### Data set on films that contain sulfur, with surface energy and mean nearest-neighbour distance

For 14 films that contain sulfur, surface energy and mean nearest-neighbour distance were calculated with PET-OMat-S+D3(BJ) in UPET and are given in the table.

| crystal | crystal structure | film | surface energy (J/m²) | mean nearest-neighbour distance (Å) |
|---|---|---|---|---|
| AgBiS2(11-20) | R-3m | 4.1 Å | 0.31 | 2.41 |
| Mg2Zn4Te3S3(010) | Cm | 6.2 Å | 0.38 | 2.39 |
| Zn3CdSe2S2(11-20) | P3m1 | 4.0 Å | 0.42 | 2.34 |
| Zn3CdS4(11-20) | P3m1 | 3.9 Å | 0.50 | 2.29 |
| Zn2CdSeS2(11-20) | P3m1 | 5.9 Å | 0.52 | 2.36 |
| CdS(11-20) | wurtzite | 6.3 Å | 0.54 | 2.50 |
| InAgS2(110) | I-42d | 8.2 Å | 0.56 | 2.45 |
| Zn4SeS3(11-20) | P3m1 | 9.6 Å | 0.58 | 2.31 |
| ZnCd2S3(100) | C2 | 6.0 Å | 0.61 | 2.36 |
| ZnBe3Te2S2(11-20) | R3m | 5.8 Å | 0.64 | 2.19 |
| Zn2SeS(10-10) | P6_3mc | 6.8 Å | 0.64 | 2.30 |
| Ba2SO(11-20) | R-3m | 6.2 Å | 0.76 | 2.72 |
| RbGdS2(11-20) | R-3m | 8.1 Å | 0.77 | 2.81 |
| Mg3Se2S(10-10) | P-3m1 | 6.6 Å | 1.28 | 2.44 |

Across these crystals, the mean nearest-neighbour distance showed no clear dependence on the surface energy. In mean nearest-neighbour distance, the table spanned 2.19 Å (ZnBe3Te2S2(11-20)) to 2.81 Å (RbGdS2(11-20)).